For this exercise, the elastic constant C12, elastic constant C13 and longitudinal speed of sound of 9 crystals of space group R-3m were calculated with PET-OMAD-S, using UPET, and collected in the table below.

| crystal | C12 (GPa) | C13 (GPa) | longitudinal speed of sound (km/s) |
|---|---|---|---|
| Zr4NbN5 | 142.7 | 196.0 | 7.52 |
| ScGaIn2N4 | 148.2 | 95.2 | 6.58 |
| LiCoSe2 | 46.9 | 27.6 | 4.19 |
| Ge2SeS3 | 30.4 | 25.4 | 4.78 |
| Hf2BC | 120.3 | 131.2 | 5.46 |
| Ca2PBr | 22.4 | 18.7 | 4.71 |
| Sn2TeS | 29.0 | 43.7 | 3.72 |
| CsLaSe2 | 21.3 | 22.7 | 3.17 |
| Cd4TeS3 | 50.4 | 55.1 | 4.11 |

When the crystals were compared by elastic constant C12 and by elastic constant C13, a higher elastic constant C12 was mostly matched by a higher elastic constant C13. One exception was ScGaIn2N4. Its elastic constant C12 of 148.2 GPa was higher than the 142.7 GPa of Zr4NbN5, but its elastic constant C13 of 95.2 GPa was lower than the 196.0 GPa of Zr4NbN5.